## Poisson's ratio and longitudinal speed of sound: values for crystals of three elements

Listed here are 14 crystals of three elements with their Poisson's ratio and longitudinal speed of sound. The values were calculated with PET-MAD-S 1.6+D3(BJ), using UPET 0.3.1.

| crystal | structure | Poisson's ratio | longitudinal speed of sound (km/s) |
|---|---|---|---|
| LiAsH6 | R-3 | 0.1622 | 3.788 |
| Ga7InSb8 | P3m1 | 0.2588 | 3.967 |
| NaBiS2 | Cmmm | 0.2491 | 4.032 |
| In3As2P | P3m1 | 0.3163 | 4.197 |
| Al5Sb4As | I-4 | 0.2689 | 4.776 |
| NaAsF4 | R-3m | 0.3621 | 4.978 |
| Ga2CdS4 | spinel | 0.3578 | 5.163 |
| Hf3Si3N8 | P-6 | 0.3514 | 5.609 |
| TaNbP2 | Imm2 | 0.2556 | 5.867 |
| TaNbP2 | P1 | 0.2515 | 5.883 |
| TaNbN2 | Imm2 | 0.1928 | 7.207 |
| ScInN2 | C2/m | 0.2404 | 7.447 |
| AlInO3 | R32 | 0.2952 | 7.565 |
| SnSiO4 | P-42_1m | 0.2596 | 8.481 |

At one end of the range stands NaAsF4, with a Poisson's ratio of 0.3621. At the other stands LiAsH6, with 0.1622. Across the table, the Poisson's ratio does not follow the longitudinal speed of sound in any evident way.